# Calculated ionisation energy, band gap and electron affinity of films with (100) faces that contain arsenic

Calculations with HSE06@PBE in GPAW supply the ionisation energy, band gap and electron affinity of the 9 films with (100) faces that contain arsenic gathered in the following table. Structural relaxation preceded these calculations and was done with PBEsol.

| crystal | crystal structure | film | ionisation energy (eV) | band gap (eV) | electron affinity (eV) |
|---|---|---|---|---|---|
| Al4GaAs5(100) | Imm2 | 4.0 Å | 6.0 | 2.534 | 3.44 |
| Ga3SbAs2(100) | Imm2 | 8.2 Å | 5.1 | 1.441 | 3.68 |
| NaZnAs(100) | P4/nmm | 10.3 Å | 4.1 | 0.822 | 3.28 |
| AlIn2As3(100) | I-4m2 | 4.2 Å | 5.5 | 2.147 | 3.38 |
| AlGa4As5(100) | Imm2 | 4.0 Å | 5.7 | 2.265 | 3.44 |
| AlGaAg2As2I2(100) | C2 | 9.2 Å | 5.2 | 1.165 | 4.08 |
| AlGa2As3(100) | Imm2 | 10.1 Å | 5.4 | 1.414 | 4.02 |
| Al3In2AsP4(100) | Imm2 | 8.0 Å | 6.0 | 2.055 | 3.92 |
| Al2InSbAs2(100) | Imm2 | 6.3 Å | 5.3 | 0.695 | 4.61 |

Where the band gap is larger, the ionisation energy is usually higher too. For Ga3SbAs2(100), the band gap of 1.441 eV exceeds the 0.695 eV of Al2InSbAs2(100), yet its ionisation energy is lower, 5.1 eV against 5.3 eV, contrary to the trend. Between Al2InSbAs2(100) and Al4GaAs5(100) lies the full spread in band gap, from 0.695 eV to 2.534 eV.